This table collects calculated values of ionisation energy, electron affinity and minimum direct gap for 12 films with (11-20) faces. The calculations used LDA as implemented in SIESTA. The calculations start from structures relaxed with another method, PBEsol.

```
crystal,crystal structure,film,ionisation energy (eV),electron affinity (eV),minimum direct gap (eV)
MgZn2S3(11-20),P3m1,7.7 Å,6.194,3.3,2.898
Zn3BeSeS3(11-20),R3m,7.5 Å,6.141,3.2,2.895
Zn2SeS(11-20),R3m,5.8 Å,5.927,3.6,2.488
InN(11-20),wurtzite,7.1 Å,5.632,5.0,0.718
Ga4InP5(11-20),R3m,3.9 Å,5.576,3.8,1.980
ZnSiN2(11-20),R-3m,5.6 Å,5.533,4.2,1.315
Al2AsP(11-20),R3m,11.8 Å,5.501,4.5,1.426
Ga2AsP(11-20),R3m,5.9 Å,5.271,5.0,0.476
Al2GaIn2As5(11-20),R3m,6.2 Å,5.267,4.9,0.505
In3Sb2As(11-20),P3m1,4.5 Å,5.018,3.8,1.519
In3SbAs2(11-20),P3m1,8.8 Å,4.888,4.1,0.805
Pb5SeS4(11-20),R-3m,8.4 Å,4.694,3.6,1.205
```

- Where the electron affinity is larger, the minimum direct gap is usually smaller.
- Ga4InP5(11-20) and Pb5SeS4(11-20) form an exception. The electron affinity of Ga4InP5(11-20) (3.8 eV) is larger than that of Pb5SeS4(11-20) (3.6 eV). Even so, the minimum direct gap of Ga4InP5(11-20) (1.980 eV) is larger than that of Pb5SeS4(11-20) (1.205 eV).
- The 4 crystals that contain zinc have a mean minimum direct gap of 2.399 eV. The others average 1.079 eV.
- Of all crystals in the table, MgZn2S3(11-20) has the largest minimum direct gap, at 2.898 eV. The smallest minimum direct gap belongs to Ga2AsP(11-20), at 0.476 eV.